## Computed values: band gap and effective hole mass of crystals that contain magnesium

The table covers 6 crystals that contain magnesium. Its columns give the band gap and effective hole mass. Every value comes from a calculation with PBE in FLEUR. The crystal structures were relaxed beforehand with PBEsol.

\begin{tabular}{lrrr}
\hline
crystal & structure & band gap (eV) & hole mass (mₑ) \\
\hline
Mg3Cd2O5 & Immm & 1.47 & 1.54 \\
MgRh2O4 & spinel & 1.16 & 2.81 \\
Mg2ZnCdO4 & P3m1 & 1.03 & 1.11 \\
Mg3Te2Se & P-3m1 & 0.50 & 0.33 \\
Mg2Sc2GaInC4 & I-42m & 0.43 & 4.46 \\
Mg3FeS8 & R-3 & 0.32 & 1.52 \\
\hline
\end{tabular}

The band gap ranges from 0.32 eV for Mg3FeS8 to 1.47 eV for Mg3Cd2O5. The effective hole mass and the band gap are not clearly related here.